**Formation energy, density and mean nearest-neighbour distance in a set of crystals that contain indium**

For 6 crystals that contain indium the calculated formation energy, density and mean nearest-neighbour distance are given below. The calculations used SevenNet-l3i5 and were run in SevenNet. The mean atomic mass is fixed by the formula and is not an output of the calculations.

| crystal | structure | formation energy (eV/atom) | mean atomic mass (u) | density (g/cm³) | mean nearest-neighbour distance (Å) |
|---|---|---|---|---|---|
| ScAlIn2N4 | Cm | -0.692 | 45 | 5.2 | 2.0134 |
| LuInO3 | R-3 | -2.600 | 68 | 8.3 | 2.1671 |
| YSc2InN4 | I-4m2 | -1.287 | 44 | 5.7 | 2.2688 |
| AlGaIn3As5 | Cm | -0.306 | 82 | 5.0 | 2.5455 |
| Ga4In4SbAs6P | Pm | -0.244 | 84 | 5.1 | 2.5480 |
| GaInCu2Te4 | I-4 | -0.286 | 103 | 5.8 | 2.6394 |

The highest formation energy in the table belongs to Ga4In4SbAs6P (-0.244 eV/atom), the lowest to LuInO3 (-2.600 eV/atom). There is a tendency for formation energy and mean nearest-neighbour distance to go up together, with some exceptions.

For ScAlIn2N4 and LuInO3 the order is different: ScAlIn2N4 has the higher formation energy (-0.692 eV/atom versus -2.600 eV/atom), while its mean nearest-neighbour distance (2.0134 Å) is smaller than that of LuInO3 (2.1671 Å). For the 3 entries that contain gallium, the mean formation energy is -0.279 eV/atom. The remaining entries give -1.526 eV/atom.

Whether all of these crystals can be made is not something these calculations can tell. Some exist only on paper.